# Calculated band gaps for crystals of space group P-4m2

For 14 crystals of space group P-4m2 I calculated the band gaps with PBEsol, using FLEUR MaX-R8.1, and collected the results in the table below. Before these calculations, the structures had been relaxed with a different method, LDA. Only the mean atomic mass is not a result of the calculations, since it is just the formula weight divided by the number of atoms.

| crystal | mean atomic mass (u) | band gap (eV) |
|---|---|---|
| ZrHfO4 | 55.6 | 4.16 |
| ScTaO4 | 48.3 | 2.55 |
| MgZnO2 | 30.4 | 2.00 |
| LuTaO4 | 70.0 | 1.98 |
| LaTaO4 | 64.0 | 1.95 |
| LuNbO4 | 55.3 | 1.25 |
| SiSnC2 | 42.7 | 1.05 |
| ZnCdTe2 | 108.2 | 0.96 |
| Al2BiSb | 96.2 | 0.70 |
| InAlSb2 | 96.3 | 0.63 |
| Tl2BiSb | 184.9 | 0.00 |
| In2BiSb | 140.1 | 0.00 |
| ZnHg3Te4 | 147.2 | 0.00 |
| In2SbP | 95.6 | 0.00 |

ZrHfO4 and LuNbO4 have nearly the same mean atomic mass (55.6 u and 55.3 u), but their band gap differs clearly: 4.16 eV against 1.25 eV. On the whole, mean atomic mass and band gap move in opposite directions here. Where the mean atomic mass is higher, the band gap is usually smaller. For ZrHfO4 and SiSnC2, the mean atomic mass is 55.6 u and 42.7 u, and the band gap is 4.16 eV and 1.05 eV. Here the crystal with the higher mean atomic mass has the larger band gap, against the tendency. Another exception: ZnCdTe2 has a higher mean atomic mass than In2SbP (108.2 u against 95.6 u), but its band gap is larger, 0.96 eV compared with 0.00 eV. Among the 6 crystals that contain oxygen, the mean band gap is 2.31 eV. The remaining crystals give 0.42 eV.